Calculations with MACE-MPA-0 in MACE were carried out for 7 crystals that contain magnesium. The table lists the resulting mean nearest-neighbour distance, density and formation energy.

| crystal | mean nearest-neighbour distance (Å) | density (g/cm³) | formation energy (eV/atom) |
|---|---|---|---|
| MgHg2Te3 (I-4m2) | 2.8546 | 6.16 | -0.413 |
| Mg2Cd3HgTe6 (Cm) | 2.8477 | 5.17 | -0.572 |
| MgZnHg2S4 (Pmm2) | 2.4788 | 5.29 | -0.609 |
| Mg3PbS4 (Pm-3m) | 2.7437 | 4.10 | -1.040 |
| La4MgP4O (P-43m) | 2.3980 | 4.82 | -1.569 |
| MgSnO2 (P3m1) | 2.0907 | 4.06 | -1.903 |
| BaLi2MgP2O8 (P-3) | 1.7560 | 3.75 | -2.774 |

A higher formation energy mostly went together with a higher density. Mg2Cd3HgTe6 and MgZnHg2S4 went against this trend. Mg2Cd3HgTe6 had the higher formation energy of the two (-0.572 eV/atom against -0.609 eV/atom), yet its density was lower: 5.17 g/cm³ against 5.29 g/cm³. Of all entries, MgHg2Te3 had the highest density (6.16 g/cm³) and BaLi2MgP2O8 the lowest (3.75 g/cm³). A mean density of 5.54 g/cm³ was found for the 3 crystals that contain mercury, compared with 4.18 g/cm³ for the remainder.